**Notes on band gaps of crystals that contain hafnium**

The table below lists the band gaps of 16 crystals that contain hafnium, which I calculated with GLLB-SC in GPAW 26.7.0. Before these calculations I had relaxed all crystal structures with r2SCAN. Mean atomic mass is taken from the formula and is not an output of the runs.

| crystal | structure | band gap (eV) | mean atomic mass (u) |
|---|---|---|---|
| HfSnPb2O6 | Pmm2 | 4.72 | 80.8 |
| BaHf2PbO6 | P4/mmm | 6.21 | 79.8 |
| SrHfN2 | R-3m | 1.76 | 73.5 |
| Na2Hf3Cl8 | R3m | 1.01 | 66.5 |
| Hf2Ti2SeS7 | Cm | 0.60 | 63.0 |
| Y2Hf2O7 | Fd-3m | 6.24 | 58.8 |
| SrCaHf2O6 | I-42m | 7.32 | 58.1 |
| ZrHfO4 | P4/nbm | 6.83 | 55.6 |
| Hf2TiGeO8 | P2 | 5.42 | 50.5 |
| Sr2HfTiO6 | P4/mmm | 4.73 | 49.8 |
| HfTiO4 | P2/c | 5.36 | 48.4 |
| Zr3HfO8 | P1 | 7.02 | 48.3 |
| HfSiO4 | P-42_1m | 6.12 | 45.1 |
| ZrHfTi2O8 | I-4 | 5.54 | 41.1 |
| HfTi3O8 | P2 | 4.92 | 37.5 |
| HfTi2SiO8 | Pm | 3.76 | 35.9 |

The band gap ranges from 0.60 eV for Hf2Ti2SeS7 to 7.32 eV for SrCaHf2O6. In this set, knowing the mean atomic mass of a crystal tells me little about its band gap.